### Computed volume per atom, minimum optical phonon frequency and Fermi velocity of crystals of space group P4/mmm

For 10 crystals of space group P4/mmm, volume per atom, minimum optical phonon frequency and Fermi velocity were calculated with PBE in CP2K 2026.2 and are tabulated below.

```
crystal,volume per atom (Å³),min. optical phonon at Γ (cm⁻¹),mean Fermi velocity (×10⁵ m/s)
ZrZn2In,18.6,19,5.967
Al3Ag,16.8,65,11.015
TiAl2Ag,16.3,143,4.532
FeAg,15.2,136,4.141
PdRh,14.8,167,3.408
ZnSnO2,14.0,-196,6.129
TiNi,13.7,201,3.366
AlCu3,12.6,113,10.169
NiRuSi2,12.1,127,4.553
TaVC2,10.2,200,5.165
```

Where the minimum optical phonon frequency is higher, the Fermi velocity is usually lower. An exception is TaVC2: its minimum optical phonon frequency is higher than that of FeAg (200 cm⁻¹ against 136 cm⁻¹), yet its Fermi velocity is higher (5.165 ×10⁵ m/s against 4.141 ×10⁵ m/s). The minimum optical phonon frequency is highest for TiNi, at 201 cm⁻¹, and lowest for ZnSnO2, at -196 cm⁻¹. Phonon frequencies listed as negative are imaginary, so the structure in this form is not dynamically stable.